## Band gaps of crystals that contain nitrogen

We calculate the band gaps of 15 crystals that contain nitrogen with r2SCAN+D4, running the unnamed code, and collect the results in this table. The mean atomic mass column needs only the formula of each crystal, not a calculation.

```
crystal  structure  mean atomic mass (u)  band gap (eV)
NH4I        P4/nmm                 24.16           4.23
AgNO3          R3m                 33.97           2.04
Si3N4       P6_3/m                 20.04           5.02
P3N5          C2/c                 20.37           4.17
CsNO3         Pmmn                 38.98           3.72
TaN          P-62m                 97.48           0.00
AgNO3          R3c                 33.97           2.21
InN       wurtzite                 64.41           0.09
GdN      rock salt                 85.63           0.00
AlN      rock salt                 20.49           5.61
LuN      rock salt                 94.49           0.17
NH4Br        P-43m                 16.32           4.81
NH4Br       P4/nmm                 16.32           4.93
Cu3N     ReO3 type                 51.16           0.19
LaN      rock salt                 76.46           0.16
```

Averaged over the 3 crystals that contain hydrogen, the band gap comes to 4.66 eV. The other crystals give a mean of 1.95 eV. Crystals with a higher mean atomic mass mostly have a smaller band gap. AlN and NH4Br (P-43m) run against this tendency: AlN has the higher mean atomic mass (20.49 u against 16.32 u), yet its band gap is larger (5.61 eV against 4.81 eV).